Calculated Fermi velocity, volume per atom and density of states near the Fermi level of crystals of space group Pm-3m

For 6 crystals of space group Pm-3m, the table shows Fermi velocity, volume per atom and density of states near the Fermi level. These are results of SCAN calculations run in VASP 6.6.1. Mean atomic mass is not a calculated result. It follows from the formula.

```
crystal,mean Fermi velocity (×10⁵ m/s),volume per atom (Å³),DOS within 0.2 eV of the Fermi level (states/eV per atom),mean atomic mass (u)
Sn,13.77,28.4,0.54,118.7
Se,16.45,22.1,0.48,79.0
Ge,14.98,19.2,0.45,72.6
Si,13.47,15.8,0.40,28.1
Te,16.56,31.4,0.53,127.6
S,15.30,17.0,0.44,32.1
```

At the top of the range in volume per atom stands Te, with 31.4 Å³. At the bottom stands Si, with 15.8 Å³. Every crystal holds the same rank in mean atomic mass as in volume per atom.